This memo collects calculated band gap and ionisation energy for 7 films with (110) faces. The calculations were run with PBE in Quantum ESPRESSO. Before these calculations, the structures were relaxed with r2SCAN.

| crystal | crystal structure | film | band gap (eV) | ionisation energy (eV) |
|---|---|---|---|---|
| InN(110) | zinc blende | 10.6 Å | 0.40 | 5.143 |
| HfSnO4(110) | I4_1md | 9.6 Å | 2.46 | 7.812 |
| InAs(110) | zinc blende | 4.3 Å | 1.55 | 5.063 |
| Cs2SiF6(110) | Fm-3m | 12.5 Å | 6.40 | 7.711 |
| Nb2O5(110) | C2/m | 11.0 Å | 2.40 | 6.642 |
| Si3Ge(110) | Cmcm | 6.3 Å, H-capped | 1.38 | 4.811 |
| ScN(110) | zinc blende | 5.1 Å | 1.09 | 3.432 |

In most cases, a larger band gap goes together with a higher ionisation energy. One exception: Si3Ge(110) has a larger band gap than InN(110) (1.38 eV against 0.40 eV), while the ionisation energy of Si3Ge(110) is lower (4.811 eV against 5.143 eV). The ionisation energy ranges from 3.432 eV for ScN(110) to 7.812 eV for HfSnO4(110).